### Density and mean nearest-neighbour distance of crystals of space group P6_3mc

Listed below are 10 crystals of space group P6_3mc. Their density and mean nearest-neighbour distance were calculated in SevenNet 0.13.0 with SevenNet-l3i5+D3(BJ). Mean atomic mass follows from the formula, not from the calculations.

\begin{tabular}{lrrr}
\hline
crystal & density (g/cm³) & mean atomic mass (u) & mean nearest-neighbour distance (Å) \\
\hline
HfSiC2 & 7.216 & 57.6 & 1.967 \\
CdS & 4.748 & 72.2 & 2.540 \\
SiC & 3.242 & 20.0 & 1.880 \\
SnS2 & 4.424 & 60.9 & 2.580 \\
BiTeCl & 6.382 & 124.0 & 2.990 \\
WTeS & 9.200 & 114.5 & 2.530 \\
ZnSe & 5.264 & 72.2 & 2.453 \\
GaS & 3.952 & 50.9 & 2.341 \\
MoSeS & 6.219 & 69.0 & 2.450 \\
TiSiC2 & 3.551 & 25.0 & 1.929 \\
\hline
\end{tabular}

Mostly, a crystal with a higher mean atomic mass also has a higher density. An exception is CdS: its mean atomic mass is higher than that of HfSiC2 (72.2 u against 57.6 u), yet its density is lower (4.748 g/cm³ against 7.216 g/cm³). More room per atom (25.26 Å³ for CdS, 13.27 Å³ for HfSiC2) makes CdS the less dense crystal, even with heavier atoms. Of all entries, WTeS has the highest density and SiC the lowest density, with 9.200 g/cm³ and 3.242 g/cm³.